Computed longitudinal speed of sound and elastic constant C44 of elemental crystals

For 8 elemental crystals, the longitudinal speed of sound and elastic constant C44 were calculated with r2SCAN in the unnamed plane-wave code and collected in the table below.

| crystal | structure | longitudinal speed of sound (km/s) | C44 (GPa) |
|---|---|---|---|
| Ba | bcc | 2.17 | 9.2 |
| Sn | P6_3/mmc | 3.72 | 20.6 |
| Sc | fcc | 5.06 | 30.9 |
| Sn | diamond | 3.71 | 31.8 |
| Ge | P6_3/mmc | 5.24 | 44.6 |
| Ti | P6/mmm | 6.75 | 64.8 |
| Pd | Fd-3m | 4.59 | 68.6 |
| Co | Fd-3m | 6.18 | 114.5 |

The elastic constant C44 ranged from 9.2 GPa for Ba to 114.5 GPa for Co. Where the longitudinal speed of sound was higher, the elastic constant C44 was mostly higher too. An example that did not follow was Ge against Pd. The longitudinal speed of sound was 5.24 km/s for Ge and 4.59 km/s for Pd, yet the elastic constant C44 of Ge (44.6 GPa) was lower than that of Pd (68.6 GPa).